For each of 6 point defects in crystals that contain titanium, the table shows the maximum atomic spin moment and gap between filled and empty levels. These figures were computed with r2SCAN, using the unnamed plane-wave code. The crystal structures were relaxed beforehand with PBE.

```json
[
  {"crystal": "TiVP4O14", "crystal structure": "P1", "defect": "O interstitial, cell of 41 atoms", "max. spin moment of an atom (μB)": 0.812, "gap between filled and empty levels (eV)": 0.71},
  {"crystal": "PbTiO3", "crystal structure": "Cmm2", "defect": "P-doped, −2.4% biaxial strain in the (110) plane, cell of 40 atoms", "max. spin moment of an atom (μB)": 0.320, "gap between filled and empty levels (eV)": 0.69},
  {"crystal": "Ba2HfTiO6", "crystal structure": "Amm2", "defect": "N-doped, cell of 40 atoms", "max. spin moment of an atom (μB)": 0.623, "gap between filled and empty levels (eV)": 1.41},
  {"crystal": "Ba2SrTi3O9", "crystal structure": "Pmm2", "defect": "Ba vacancy, cell of 29 atoms", "max. spin moment of an atom (μB)": 0.252, "gap between filled and empty levels (eV)": 0.00},
  {"crystal": "TiSiO4", "crystal structure": "P2", "defect": "In-doped, cell of 36 atoms", "max. spin moment of an atom (μB)": 0.138, "gap between filled and empty levels (eV)": 0.00},
  {"crystal": "Ti4SN4O", "crystal structure": "Cm", "defect": "C-doped, cell of 30 atoms", "max. spin moment of an atom (μB)": 0.373, "gap between filled and empty levels (eV)": 0.94}
]
```

As a rule here, the maximum atomic spin moment is larger in crystals whose gap between filled and empty levels is larger. Compare N-doped Ba2HfTiO6 with the O interstitial in TiVP4O14. With 1.41 eV against 0.71 eV, N-doped Ba2HfTiO6 has the larger gap between filled and empty levels. Its maximum atomic spin moment, however, is smaller, at 0.623 μB against 0.812 μB.